# Lead-doped crystals: gap between filled and empty levels and maximum atomic spin moment

We ran HSE06 calculations in the unnamed code on 10 lead-doped crystals, and the table shows the resulting gap between filled and empty levels and maximum atomic spin moment. The crystal structures used here had been relaxed beforehand with r2SCAN.

| crystal | crystal structure | defect | gap between filled and empty levels (eV) | max. spin moment of an atom (μB) |
|---|---|---|---|---|
| Zn2AlCuS4 | I-42m | Pb-doped, cell of 40 atoms | 0.593 | 0.15 |
| Sc2AlInO6 | R3 | Pb-doped, cell of 40 atoms | 1.106 | 0.15 |
| InCd2AgS4 | I-42m | Pb-doped, cell of 40 atoms | 0.414 | 0.16 |
| Na2H6SeSO10 | P1 | Pb-doped, cell of 40 atoms | 2.596 | 0.23 |
| Al2O3 | R3m | Pb-doped, cell of 35 atoms | 0.940 | 0.19 |
| Al4Ga3P7 | R3m | Pb-doped, cell of 42 atoms | 0.109 | 0.11 |
| Ga2InP3 | I-4m2 | Pb-doped, cell of 30 atoms | 0.350 | 0.10 |
| Ga2S3 | Cc | Pb-doped, cell of 30 atoms | 0.705 | 0.25 |
| AlGaB4N6 | Cm | Pb-doped, cell of 72 atoms | 1.210 | 0.22 |
| La2O3 | P-3m1 | Pb-doped, cell of 45 atoms | 1.205 | 0.17 |

- Crystals with a larger gap between filled and empty levels mostly have a larger maximum atomic spin moment as well, although the trend is not strict.
- The tendency does not hold for Pb-doped La2O3 and Pb-doped Ga2S3. Although the gap between filled and empty levels of Pb-doped La2O3 is larger (1.205 eV against 0.705 eV), its maximum atomic spin moment is smaller than that of Pb-doped Ga2S3 (0.17 μB against 0.25 μB).
- The maximum atomic spin moment ranges from 0.10 μB for Pb-doped Ga2InP3 up to 0.25 μB for Pb-doped Ga2S3.